# Computed defect formation energy and gap between filled and empty levels for point defects in crystals that contain selenium

We calculated the defect formation energy and gap between filled and empty levels of 10 point defects in crystals that contain selenium with PBEsol, using VASP, and collected the results in the table.

| crystal | crystal structure | defect | defect formation energy (eV) | gap between filled and empty levels (eV) |
|---|---|---|---|---|
| YHSe | P-6m2 | Se vacancy, cell of 23 atoms | 4.198 | 0.601 |
| Be4TeSe3 | P-43m | Be interstitial, cell of 33 atoms | 3.689 | 0.602 |
| Cd6TeSe5 | R3 | Se-on-Cd antisite (site 3 of 4), cell of 24 atoms | 2.603 | 0.709 |
| AlInCu2Se4 | I-4 | Al interstitial, cell of 33 atoms | 2.306 | 0.000 |
| Hg6Te5Se | P3m1 | Hg vacancy (site 2 of 6), cell of 35 atoms | 1.509 | 0.000 |
| Zn2HgTe2Se | P3m1 | Te vacancy (next to 3 Hg and 1 Zn), cell of 23 atoms | 1.211 | 0.185 |
| InCuSe2 | I-42d | Cu-on-In antisite, cell of 32 atoms | 1.122 | 0.000 |
| TeSe5 | C2 | Se vacancy (site 2 of 3), cell of 35 atoms | 1.048 | 0.000 |
| CdPb3Se3S | R3m | Pb-on-Cd antisite, cell of 32 atoms | 0.011 | 0.064 |
| MgSe | rock salt | O interstitial, cell of 33 atoms | -1.147 | 1.791 |

Among these crystals, the O interstitial in MgSe has the lowest defect formation energy (-1.147 eV) and the Se vacancy in YHSe the highest (4.198 eV). Sorting by defect formation energy does not sort the crystals by gap between filled and empty levels in any clear way, so the two seem unrelated in this table.

All defects here are neutral. Their energies assume that atoms are exchanged with the pure elements.